## Calculated formation energy, volume per atom and density for crystals that contain tin

I ran r2SCAN calculations in VASP for 10 crystals that contain tin and collected their formation energy, volume per atom and density in the table below. I did not calculate the mean atomic mass. It is fixed by the formula of each crystal.

\begin{tabular}{lrrrr}
\hline
crystal & formation energy (eV/atom) & volume per atom (Å³) & density (g/cm³) & mean atomic mass (u) \\
\hline
ZrTiSn2O6 (R3m) & -2.584 & 13.609 & 5.77 & 47 \\
SnO2 (C222\_1) & -1.411 & 22.715 & 3.67 & 50 \\
Ba4SrSn5O15 (P4/mmm) & -2.496 & 14.003 & 6.97 & 59 \\
HfSnO4 (I4\_1md) & -2.870 & 12.308 & 8.12 & 60 \\
Ba4Sn5PbO15 (P4/mmm) & -2.316 & 14.033 & 7.53 & 64 \\
ZrSn2Pb3O9 (Cm) & -2.005 & 14.144 & 8.56 & 73 \\
Cd2GeSnAsP3 (Pm) & -0.078 & 25.008 & 4.85 & 73 \\
Si3Sn5 (Cm) & 0.157 & 29.077 & 4.84 & 85 \\
SiSn3 (Fmm2) & 0.183 & 32.841 & 4.86 & 96 \\
La5Sn3 (P6\_3/mcm) & -0.834 & 34.709 & 6.28 & 131 \\
\hline
\end{tabular}

I get the highest formation energy for SiSn3, at 0.183 eV/atom, and the lowest formation energy for HfSnO4, at -2.870 eV/atom. As a rule in this table, a higher formation energy goes together with a larger volume per atom. One pair that does not fit is Si3Sn5 (formation energy 0.157 eV/atom, volume per atom 29.077 Å³) and La5Sn3 (formation energy -0.834 eV/atom, volume per atom 34.709 Å³). The formation energy of Si3Sn5 is higher, and still its volume per atom is smaller. Averaged over the 6 crystals that contain oxygen, the formation energy is -2.280 eV/atom. For the rest it is -0.143 eV/atom.